**Crystals that contain oxygen: band gaps**

This table gives calculated band gaps for 8 crystals that contain oxygen. The calculations used EV93 and were run in VASP. Before the calculations, each structure was relaxed with r2SCAN. No calculation was needed for the mean atomic mass. It is fixed by each formula.

| crystal | structure | band gap (eV) | mean atomic mass (u) |
|---|---|---|---|
| ReW3O12 | I4mm | 0.00 | 58 |
| W3MoO12 | I4mm | 0.57 | 52 |
| Y2CuAgO4 | P-6m2 | 2.34 | 52 |
| CrW3O12 | I4mm | 0.00 | 50 |
| Hf2SiGeO8 | I-4m2 | 5.47 | 49 |
| Ga2O3 | P6_3/mmc | 2.65 | 37 |
| Ga2O3 | R3m | 2.50 | 37 |
| Al2O3 | R-3c | 6.63 | 20 |

Ordering the crystals by rising mean atomic mass puts them roughly in order of falling band gap. Compare W3MoO12 and CrW3O12. The mean atomic mass is 52 u for W3MoO12 and 50 u for CrW3O12, so W3MoO12 has the higher mean atomic mass. Still, its band gap of 0.57 eV is larger than the 0.00 eV of CrW3O12. In the table, 3 crystals contain tungsten. Their mean band gap is 0.19 eV, compared with 3.92 eV for the rest.